The table lists electron affinity and band gap for 11 films with (110) faces, calculated with revTPSS in VASP. These calculations start from structures relaxed with r2SCAN.

| crystal | crystal structure | film | electron affinity (eV) | band gap (eV) |
|---|---|---|---|---|
| LiCl(110) | rock salt | 14.3 Å | 1.3 | 5.527 |
| Li2SiO3(110) | Cmc2_1 | 14.0 Å | 1.2 | 4.557 |
| LiSi2N3(110) | Cmc2_1 | 9.2 Å | 1.7 | 3.762 |
| HfSnO4(110) | I4_1md | 9.7 Å | 5.2 | 2.578 |
| AgInTe2(110) | I-42d | 9.1 Å | 4.0 | 1.224 |
| Ag4WO4(110) | I4/mmm | 9.9 Å | 3.7 | 1.057 |
| YScInN3(110) | I4mm | 9.4 Å | 2.7 | 0.942 |
| InAs(110) | zinc blende | 10.8 Å | 4.1 | 0.768 |
| TaRhO4(110) | I4_1md | 9.5 Å | 5.8 | 0.645 |
| CdGeAs2(110) | I-42d | 6.3 Å | 4.6 | 0.517 |
| InSb(110) | zinc blende | 7.0 Å | 4.4 | 0.225 |

A larger band gap generally goes with a smaller electron affinity, though not in every case. An exception: HfSnO4(110) has a larger band gap than YScInN3(110) (2.578 eV, 0.942 eV), while its electron affinity of 5.2 eV is larger than the 2.7 eV of YScInN3(110). Likewise, TaRhO4(110) does not follow the tendency when set against InSb(110). Its band gap is larger (0.645 eV compared with 0.225 eV), and still its electron affinity is larger (5.8 eV compared with 4.4 eV). The 3 crystals that contain lithium have a mean band gap of 4.615 eV. The others average 0.994 eV.